Results for crystals of space group P4/mbm that contain oxygen: volume per atom and band gap

For 19 crystals of space group P4/mbm that contain oxygen, the table gives the volume per atom and band gap as calculated with PBEsol in VASP 6.6.1.

```
crystal    volume per atom (Å³)  band gap (eV)
Sr2ZrHfO6                13.589          3.845
Sr2ZrSnO6                13.507          2.961
ReMoO6                   13.444          0.000
Sr2HfSnO6                13.351          2.968
SrSnO3                   13.302          1.660
MoTeO6                   13.012          0.277
Sr2ZrTiO6                12.732          1.991
Sr2RuSnO6                12.546          0.000
Sr2GaSbO6                12.280          0.820
Sr2TaGaO6                12.249          1.617
CrWO6                    12.178          0.000
CrMoO6                   12.045          0.000
AgSbO3                   11.995          0.000
SrRuO3                   11.947          0.000
NaTaO3                   11.933          2.257
AgNbO3                   11.933          0.811
CrOsO6                   11.870          0.000
La2ScAlO6                11.865          3.405
NaNbO3                   11.857          1.653
```

The band gap does not follow the volume per atom in any recognisable way within this table. Similar volumes per atom, 11.870 Å³ and 11.857 Å³, go with clearly different band gaps in CrOsO6 and NaNbO3: 0.000 eV and 1.653 eV. Averaged over the 3 crystals that contain zirconium, the band gap is 2.932 eV. Over the remaining crystals it is 0.967 eV. The calculations say nothing about whether each of these crystals can be made. Some of them have so far existed only on paper.